The 11 crystals of two elements in the table below were treated with WC in FLEUR MaX-R8.1, and their calculated net spin moment per atom and degree of spin polarisation near the Fermi level are listed. The geometries were taken from earlier relaxations performed with PBE.

| crystal | structure | net moment per atom (μB) | degree of spin polarisation (%) |
|---|---|---|---|
| CrSe | wurtzite | 2.00 | 100.00 |
| MnRu | Cmmm | 1.51 | 43.44 |
| Co3Rh | Cmmm | 1.41 | 54.88 |
| Fe3Si | Fm-3m | 1.21 | 0.66 |
| CoRh | WC type | 1.20 | 13.63 |
| CoCu | WC type | 0.79 | 65.84 |
| FeGe | C2/m | 0.70 | 29.06 |
| Ni5Pt | Cmmm | 0.60 | 74.39 |
| Mn3Pt | Cu3Au type | 0.49 | 16.47 |
| VO2 | rutile | 0.33 | 92.11 |
| NiPt3 | Cu3Au type | 0.00 | 43.38 |

Values of the degree of spin polarisation near the Fermi level range from 0.66 % for Fe3Si to 100.00 % for CrSe. The data show no consistent trend linking the degree of spin polarisation near the Fermi level to the net spin moment per atom.